The table below lists the lattice parameter a and band gap of 8 crystals of space group P-43m that contain nickel, calculated with PBEsol in the unnamed plane-wave code. The mean atomic mass is not a calculated result. It follows directly from the formula. Measured band gaps are usually larger than those calculated with PBEsol.

| crystal | mean atomic mass (u) | a (Å) | band gap (eV) |
|---|---|---|---|
| Ga3In5Ni4 | 84.8 | 5.954 | 0.0 |
| Mg3Ni3As4 | 54.9 | 5.651 | 0.0 |
| Lu3YNi4Sb4 | 111.3 | 6.201 | 0.2 |
| LuY3Ni4Sb4 | 97.0 | 6.248 | 0.3 |
| Ti4Ni3PtGe4 | 71.1 | 5.683 | 0.3 |
| ZrTi3Ni4Ge4 | 63.3 | 5.655 | 0.7 |
| Zr3TiNi4Ge4 | 70.6 | 5.769 | 0.7 |
| Ti4NiPt3Ge4 | 93.8 | 5.844 | 0.7 |

LuY3Ni4Sb4 has the largest lattice parameter a, 6.248 Å, and Mg3Ni3As4 the smallest, 5.651 Å. There is a clear tendency in the table. Crystals whose lattice parameter a is larger usually have a mean atomic mass that is higher. Ti4NiPt3Ge4 and Ga3In5Ni4 break the rule: Ga3In5Ni4 has a larger lattice parameter a (5.954 Å against 5.844 Å) and still a lower mean atomic mass (84.8 u against 93.8 u). Averaged over the 4 crystals that contain germanium, the lattice parameter a is 5.738 Å. The remaining crystals average 6.013 Å.